# Calculated formation energy, reflectance at 589 nm and extinction coefficient at 589 nm of crystals that contain silicon

For each of 6 crystals that contain silicon, the table shows the formation energy, reflectance at 589 nm and extinction coefficient at 589 nm. These figures were computed with rMS-RPBEl, using VASP 6.6.1.

| crystal | structure | formation energy (eV/atom) | reflectance at 589 nm (%) | extinction coefficient at 589 nm |
|---|---|---|---|---|
| SiSnAs2 | I-42d | 0.12 | 58.21 | 3.644 |
| CdSiAs2 | I-42d | −0.12 | 43.47 | 0.933 |
| FeRuSi4 | P4/mmm | −0.35 | 43.05 | 1.807 |
| FeSi2 | P4/mmm | −0.35 | 46.54 | 2.135 |
| FeRuSi4 | Pmma | −0.37 | 42.49 | 1.690 |
| RuSi2 | P4/mmm | −0.42 | 36.86 | 1.253 |

The formation energy is highest for SiSnAs2, at 0.12 eV/atom, and lowest for RuSi2, at −0.42 eV/atom. The reflectance at 589 nm mostly follows the formation energy. A higher formation energy usually comes with a higher reflectance at 589 nm.

CdSiAs2 and FeSi2 go against this. Although CdSiAs2 has the higher formation energy of the two (−0.12 eV/atom and −0.35 eV/atom), its reflectance at 589 nm of 43.47 % is lower than the 46.54 % of FeSi2. Splitting the table helps here. The 3 crystals that contain ruthenium have a mean formation energy of −0.38 eV/atom, the others one of −0.12 eV/atom.